## Results for crystals that contain indium: band gaps

For 9 crystals that contain indium, I calculated the band gaps with PBEsol0 as implemented in PySCF. The results are collected in the following table. All calculations used structures that had previously been relaxed with r2SCAN. Unlike the other columns, the mean atomic mass was not calculated but obtained from the formula.

\begin{tabular}{lrr}
\hline
crystal & band gap (eV) & mean atomic mass (u) \\
\hline
InAlSb2 (P3m1) & 1.49 & 96 \\
AlIn3Sb2As2 (C2) & 1.14 & 96 \\
AlIn2SbAs2 (Imm2) & 1.10 & 88 \\
AlIn2SbP2 (I-4m2) & 1.62 & 73 \\
AlIn2SbP2 (Imm2) & 1.51 & 73 \\
LiInSe2 (P-4m2) & 2.58 & 70 \\
Al2InAs3 (P3m1) & 2.19 & 66 \\
Al3InSbP3 (Pmm2) & 2.09 & 51 \\
Al3InAsP3 (Pmm2) & 2.70 & 45 \\
\hline
\end{tabular}

In this set, the band gap is largest for Al3InAsP3 and smallest for AlIn2SbAs2. In general, the mean atomic mass is lower where the band gap is larger, though not in every case. This does not hold for LiInSe2 and Al3InSbP3. Although the band gap of LiInSe2 is larger (2.58 eV compared with 2.09 eV), its mean atomic mass of 70 u is higher than the 51 u of Al3InSbP3. A similar band gap does not imply a similar mean atomic mass, as InAlSb2 and AlIn2SbP2 (Imm2) show: their band gaps are 1.49 eV and 1.51 eV, their mean atomic masses 96 u and 73 u. Averaged over the 6 crystals that contain antimony, the band gap is 1.49 eV. For the remaining crystals, the mean is 2.49 eV.